The table below lists the elastic constant C11, Debye temperature and elastic constant C44 of 18 crystals that contain gallium, all calculated with PBEsol in VASP. The calculations cannot tell us whether each of these crystals can be made, and a few of them exist only on paper.

```
crystal             C11 (GPa)  elastic Debye temperature (K)  C44 (GPa)
ScAl2GaN4 (P4mm)          486                            915        213
SrGa2Ir3 (P6/mmm)         258                            320         82
ScGa3 (Cu3Au type)        148                            343         42
GaCd2AgS4 (I-42m)          83                            237         27
Li2GaIr (F-43m)           132                            316         74
GaFe (CsCl type)          267                            469        137
AlGa3S6 (R3)              163                            389         27
AlGa3Sb4 (R3m)             98                            262         27
GaPt5P (P4/mmm)           325                            289         69
CsGaF4 (I-4m2)             33                            170          9
GaAlSb2 (I-42d)            81                            267         38
GaInBi2 (P-4m2)            62                            152         21
AlGa2InSb4 (R3m)           87                            238         24
GaInAg2S4 (I-42m)          81                            235         26
Li2GaNi3 (R-3m)           185                            440         47
GaCo3N (Pm-3m)            432                            545         89
Al2GaN3 (I4/mmm)          570                            972        270
ScGaCu2 (Heusler)         151                            342         65
```

If you plot the elastic constant C11 against the Debye temperature, most points follow a rising trend, so a higher Debye temperature usually means a higher elastic constant C11. Not every pair follows the trend. Compare ScGa3 and GaPt5P: the Debye temperature is 343 K for ScGa3 and 289 K for GaPt5P, while the elastic constant C11 is 148 GPa and 325 GPa, so here the elastic constant C11 is lower for the crystal whose Debye temperature is higher. The Debye temperature ranges from 152 K for GaInBi2 up to 972 K for Al2GaN3. The 3 crystals that contain nitrogen have a mean Debye temperature of 811 K, while the others average 298 K.